## Sheets that contain sulfur: ionisation energy and band gap

For 7 sheets that contain sulfur, the table gives the ionisation energy and band gap as calculated with vdW-DF-cx. The calculations were run in VASP. The crystal structures were relaxed beforehand with a different method, PBE+D3(BJ).

| crystal | form | ionisation energy (eV) | band gap (eV) |
|---|---|---|---|
| Cu2WS4 | single layer | 5.8 | 1.61 |
| In2S3 | 3 layers | 6.7 | 0.62 |
| GaS | turned 180°, S over Ga | 6.1 | 2.07 |
| ZrHf2S6 | single layer | 6.4 | 1.12 |
| In2SeS | 4 layers | 5.7 | 0.81 |
| MoS2 | 4 layers | 5.4 | 0.90 |
| Mo2Se3S | 2 layers | 5.5 | 1.15 |

The ionisation energy ranges from 5.4 eV for MoS2 to 6.7 eV for In2S3. The ionisation energy does not follow the band gap in any obvious pattern here.